Here we collect the Poisson's ratio, Young's modulus and density of 10 crystals that contain copper. Every value was calculated with PET-OMAD-S, using UPET.

| crystal | Poisson's ratio | Young's modulus (GPa) | density (g/cm³) |
|---|---|---|---|
| LuInCu2 (Heusler) | 0.33 | 97.6 | 10.21 |
| CuAgAu4Sn6 (R3) | 0.37 | 63.2 | 10.61 |
| CuAuPdSn2 (P3m1) | 0.42 | 51.5 | 10.78 |
| Cu4AuSn (C2) | 0.39 | 90.1 | 11.29 |
| SrCaCu4Si4 (Cmmm) | 0.22 | 146.3 | 5.04 |
| BaCu2O2 (I4_1/amd) | 0.38 | 55.2 | 6.10 |
| CuSe (rock salt) | 0.40 | 65.4 | 7.38 |
| Sc4CuRu3 (Im-3m) | 0.32 | 139.9 | 7.10 |
| GaInCu2S4 (I-42m) | 0.34 | 74.0 | 4.69 |
| GaCu6Si (Pmm2) | 0.33 | 137.0 | 8.46 |

The Young's modulus and the Poisson's ratio mostly pull in opposite directions here: a higher Young's modulus usually comes with a lower Poisson's ratio. Not all crystals follow this pattern. The Young's modulus is higher for Cu4AuSn (90.1 GPa) than for CuAgAu4Sn6 (63.2 GPa), whereas the Poisson's ratio of Cu4AuSn (0.39) is higher than that of CuAgAu4Sn6 (0.37).

CuSe is a further exception. Its Young's modulus is higher than that of BaCu2O2 (65.4 GPa against 55.2 GPa), yet its Poisson's ratio is higher than that of BaCu2O2 (0.40 against 0.38). Of all the crystals in the table, CuAuPdSn2 has the highest Poisson's ratio at 0.42, while SrCaCu4Si4 has the lowest Poisson's ratio at 0.22.